Below are 8 crystals of space group P-6m2 that contain selenium. For each, volume per atom and formation energy were calculated with rev-vdW-DF2, using VASP. Whether all these crystals can be made is not shown by this kind of calculation. Some are known only on paper.

```
crystal     volume per atom (Å³)  formation energy (eV/atom)
Ga2SeSO                   16.835                      −0.755
VTeSe                     22.357                      −0.480
TaReSe4                   21.084                      −0.468
ZnPbSe2                   31.119                      −0.370
CdPbSe2                   34.860                      −0.290
W3SnTe2Se6                22.974                      −0.240
BeGeTeSe                  26.664                      −0.138
HgPbSe2                   36.056                      −0.103
```

HgPbSe2 has the largest volume per atom in the table, 36.056 Å³. The smallest volume per atom belongs to Ga2SeSO, with 16.835 Å³. Crystals with a larger volume per atom mostly have a higher formation energy as well. Compare ZnPbSe2 and W3SnTe2Se6. For ZnPbSe2, the volume per atom is 31.119 Å³, for W3SnTe2Se6 it is 22.974 Å³. So the volume per atom of ZnPbSe2 is larger. But the formation energy of ZnPbSe2, −0.370 eV/atom, is lower than that of W3SnTe2Se6, −0.240 eV/atom. Split the table by whether the crystals contain lead. The 3 that do have a mean volume per atom of 34.012 Å³. The others have a mean of 21.983 Å³. Series with one element moving down a group: ZnPbSe2 31.119 Å³, CdPbSe2 34.860 Å³, HgPbSe2 36.056 Å³. The volume per atom rises at each step.